# Calculated elastic constant C11, density and mean nearest-neighbour distance for crystals that contain aluminium

The table below lists elastic constant C11, density and mean nearest-neighbour distance for 11 crystals that contain aluminium, calculated with PET-MAD-S 1.6 in UPET.

```
crystal,structure,C11 (GPa),density (g/cm³),mean nearest-neighbour distance (Å)
AlMoN,P4/nmm,377,6.13,2.302
GaAlN2,P3m1,369,4.75,1.906
TiAl3N4,P-43m,305,3.52,1.913
Al2NiRu,Heusler,297,7.12,2.530
Al3CuRu2,P4/mmm,272,7.30,2.546
AlB2AsP2,P3m1,221,3.40,2.036
Al2PN,R3m,207,2.76,2.023
Ti2Al10W3Mo,P4mm,143,6.90,2.692
AlIn4Sb3N2,R3m,81,5.79,2.388
LaAlGaSb3,P3m1,69,4.82,2.748
AlGaAg2Te4,I-4,61,5.56,2.676
```

Values of elastic constant C11 range from 61 GPa for AlGaAg2Te4 to 377 GPa for AlMoN. In most pairs of crystals, the one with the higher elastic constant C11 has the smaller mean nearest-neighbour distance. The tendency does not hold for Al2NiRu and Al2PN. With elastic constant C11 values of 297 GPa and 207 GPa, the mean nearest-neighbour distance of Al2NiRu is larger: 2.530 Å against 2.023 Å.